Results for crystals of two elements: densities

Using the unnamed code with r2SCAN+SOC, I obtained the densities of 11 crystals of two elements, listed in the table below. I derived the mean atomic mass from the chemical formula, not from the calculations.

| crystal | density (g/cm³) | mean atomic mass (u) |
|---|---|---|
| Al5Rh (I4/mcm) | 4.01 | 39.6 |
| RbBr (CsCl type) | 3.90 | 82.7 |
| AlAg (P2_13) | 6.75 | 67.4 |
| AlRu5 (P-62m) | 10.82 | 88.7 |
| Al3Mo4 (P6/mmm) | 7.42 | 66.4 |
| V7Ru (Im-3m) | 7.21 | 57.2 |
| Ni3Si (P6_3/mmc) | 8.13 | 51.0 |
| ZrSi2 (Cmcm) | 4.87 | 49.1 |
| Pt5Mo (P-62m) | 19.46 | 178.6 |
| MgAu3 (P6_3/mmc) | 14.91 | 153.8 |
| Pt3Ge (I4/mcm) | 17.90 | 164.5 |

In this set, the density is highest for Pt5Mo and lowest for RbBr. In general, the mean atomic mass is higher where the density is higher, though not in every case. This does not hold for Ni3Si and RbBr. Although the density of Ni3Si is higher (8.13 g/cm³ compared with 3.90 g/cm³), its mean atomic mass of 51.0 u is lower than the 82.7 u of RbBr. The lower density of RbBr compared with Ni3Si comes from its volume per atom, 35.18 Å³ against 10.42 Å³. This outweighs the heavier atoms of RbBr.